Point defects in crystals that contain strontium: maximum gap near the Fermi level and distance to the site's neighbours

The table lists the maximum gap near the Fermi level and distance to the site's neighbours of 11 point defects in crystals that contain strontium, calculated with r2SCAN in the unnamed code.

| crystal | crystal structure | defect | max. gap near the Fermi level (eV) | mean distance to neighbours (Å) |
|---|---|---|---|---|
| SrRuP2O8 | C2/m | 3.12% N | 0.498 | 1.6667 |
| Sr6AlGaN6 | P-6 | O-doped, cell of 28 atoms | 0.673 | 1.9283 |
| SrBi2O6 | P-31m | P-doped, cell of 27 atoms | 0.596 | 2.1507 |
| Sr2GeO4 | Ama2 | Y-doped, cell of 28 atoms | 2.247 | 2.2044 |
| SrSnO3 | Imma | 4.17% S | 2.138 | 2.3668 |
| SrWO4 | I4_1/a | 25% Lu | 3.736 | 2.3720 |
| SrZrO3 | Pnma | 4.17% P | 1.621 | 2.4693 |
| Sr2ScBiO6 | R-3 | Ba-doped, cell of 40 atoms | 2.640 | 2.6420 |
| SrC2 | I4/mmm | Ba-doped, cell of 24 atoms | 1.998 | 3.0158 |
| SrHBr | P4/nmm | S-doped, cell of 48 atoms | 3.257 | 3.1021 |
| SrBiClO2 | Cmcm | 25% Se | 2.958 | 3.6324 |

Crystals with a larger maximum gap near the Fermi level mostly have a larger distance to the site's neighbours as well. Y-doped Sr2GeO4 and SrZrO3 with 4.17% P go against this tendency: Y-doped Sr2GeO4 has the larger maximum gap near the Fermi level (2.247 eV against 1.621 eV), yet its distance to the site's neighbours is smaller (2.2044 Å against 2.4693 Å). Likewise, SrWO4 with 25% Lu shows a larger maximum gap near the Fermi level than Ba-doped SrC2 (3.736 eV versus 1.998 eV) and still has a distance to the site's neighbours (2.3720 Å) that is smaller than that of Ba-doped SrC2 (3.0158 Å).